### The Fermi velocity and density of states near the Fermi level of crystals of space group Pmm2 that contain nitrogen from calculation

The following table reports calculated values of the Fermi velocity and density of states near the Fermi level for 6 crystals of space group Pmm2 that contain nitrogen, obtained at the LAK level in VASP. Before these calculations, all structures were relaxed using PBEsol. The column of mean atomic masses derives from the formulas and not from the calculations.

| crystal | mean atomic mass (u) | mean Fermi velocity (×10⁵ m/s) | DOS within 0.2 eV of the Fermi level (states/eV per atom) |
|---|---|---|---|
| CrMoN2 | 43.99 | 3.558 | 0.63 |
| VMoN2 | 43.73 | 3.955 | 0.47 |
| NbMoN2 | 54.22 | 4.722 | 0.38 |
| WMoN2 | 76.95 | 5.766 | 0.50 |
| AlGaSbN | 58.12 | 8.201 | 0.26 |
| AlBAsN | 31.68 | 8.642 | 0.19 |

Of the crystals in the table, AlBAsN has the highest Fermi velocity, at 8.642 ×10⁵ m/s, while CrMoN2 has the lowest, at 3.558 ×10⁵ m/s. Taken together, the entries show the density of states near the Fermi level falling as the Fermi velocity grows in most cases, so that a higher Fermi velocity mostly goes with a lower density of states near the Fermi level. One pair that goes against it is WMoN2 and VMoN2. Although WMoN2 has the higher Fermi velocity, 5.766 ×10⁵ m/s compared with 3.955 ×10⁵ m/s, its density of states near the Fermi level of 0.50 states/eV per atom is higher than the 0.47 states/eV per atom of VMoN2.